## Crystals that contain copper: density of states near the Fermi level, density and mean nearest-neighbour distance

The table below gives the density of states near the Fermi level, density and mean nearest-neighbour distance of 14 crystals that contain copper, calculated with PBEsol in VASP. The mean atomic mass follows from the formula alone and was not calculated.

| crystal | mean atomic mass (u) | DOS within 0.2 eV of the Fermi level (states/eV per atom) | density (g/cm³) | mean nearest-neighbour distance (Å) |
|---|---|---|---|---|
| Cu3Au3Sn2 (R-3m) | 127.37 | 0.26 | 12.81 | 2.64 |
| Cu2Pt (antifluorite) | 107.39 | 0.40 | 11.48 | 2.47 |
| Ni3Cu2AuSn2 (Pm) | 92.20 | 0.52 | 11.05 | 2.57 |
| InCuAgSn (Pm) | 101.24 | 0.35 | 8.60 | 2.70 |
| AlCu6Ge (Pmm2) | 60.11 | 0.28 | 8.24 | 2.56 |
| In4Cu3 (I4/mmm) | 92.85 | 0.36 | 8.22 | 2.74 |
| TaCuSe3 (Amm2) | 96.28 | 0.49 | 8.02 | 2.46 |
| Cu3BiSe4 (C2/m) | 89.44 | 0.41 | 7.52 | 2.50 |
| Cr2AlCuTe6 (R3) | 96.01 | 0.50 | 6.76 | 2.67 |
| Al5Ni3CuRu (P4mm) | 47.56 | 0.33 | 6.42 | 2.51 |
| Al5CuRu2 (Pmm2) | 50.07 | 0.29 | 6.06 | 2.57 |
| MgCu4O5 (I-4) | 35.85 | 0.94 | 5.30 | 1.93 |
| NiCu2SnS4 (I-4) | 54.09 | 0.71 | 4.88 | 2.24 |
| Cu2ZnSnS4 (P-42m) | 54.93 | 0.08 | 4.69 | 2.30 |

The density is highest for Cu3Au3Sn2 and lowest for Cu2ZnSnS4, at 12.81 g/cm³ and 4.69 g/cm³. Crystals with a higher mean atomic mass tend, on the whole, to have a higher density as well. This does not hold for Cr2AlCuTe6 and AlCu6Ge. The mean atomic mass of Cr2AlCuTe6 is higher, at 96.01 u against 60.11 u, but its density is lower, at 6.76 g/cm³ against 8.24 g/cm³. The explanation for Cr2AlCuTe6 being less dense than AlCu6Ge, despite its heavier atoms, is the volume per atom: 23.574 Å³ for Cr2AlCuTe6 and 12.118 Å³ for AlCu6Ge. The tendency does not hold for TaCuSe3 and Ni3Cu2AuSn2 either. Of these two, TaCuSe3 has the higher mean atomic mass (96.28 u versus 92.20 u), and yet its density of 8.02 g/cm³ is lower than that of Ni3Cu2AuSn2, which is 11.05 g/cm³. Although the atoms of TaCuSe3 are heavier, it is the less dense of the two. Its volume per atom of 19.927 Å³, compared with 13.850 Å³ for Ni3Cu2AuSn2, more than offsets the extra mass.

Whether each of these crystals can be made is not something these calculations reveal, and a number of them exist only on paper.